**Maximum atomic spin moment, degree of spin polarisation near the Fermi level and density of states near the Fermi level of crystals that contain iron**

The table contains 7 crystals that contain iron together with their maximum atomic spin moment, degree of spin polarisation near the Fermi level and density of states near the Fermi level, which were calculated with r2SCAN in VASP 6.6.1. The mean atomic mass in the table was not a result of the calculations but followed directly from the formula of each crystal.

| crystal | max. spin moment of an atom (μB) | degree of spin polarisation (%) | mean atomic mass (u) | DOS within 0.2 eV of the Fermi level (states/eV per atom) |
|---|---|---|---|---|
| AlFeRe2 (Pmmm) | 2.31 | 1 | 113.81 | 0.758 |
| Fe3Si (Fm-3m) | 2.61 | 43 | 48.91 | 0.719 |
| YFeO3 (cubic perovskite) | 3.33 | 46 | 38.55 | 0.336 |
| MnFeSn4 (I422) | 3.38 | 16 | 97.60 | 0.545 |
| SrYFe2O5 (P4/mmm) | 3.79 | 61 | 40.91 | 0.232 |
| Sr2FeBiO6 (Fm-3m) | 4.04 | 47 | 53.61 | 0.066 |
| Mn2FePd4Pt (Pmm2) | 4.18 | 45 | 98.31 | 0.502 |

- SrYFe2O5 came out with the highest degree of spin polarisation near the Fermi level, 61 %, and AlFeRe2 with the lowest degree of spin polarisation near the Fermi level, 1 %.
- I found that a higher density of states near the Fermi level usually went together with a lower degree of spin polarisation near the Fermi level.
- The trend was broken by Fe3Si and MnFeSn4: although the density of states near the Fermi level of Fe3Si (0.719 states/eV per atom) was higher than that of MnFeSn4 (0.545 states/eV per atom), its degree of spin polarisation near the Fermi level (43 %) was higher than that of MnFeSn4 (16 %).
- Splitting the table into the 3 crystals that contain oxygen and the rest gave a mean degree of spin polarisation near the Fermi level of 51 % for the first group and 26 % for the second.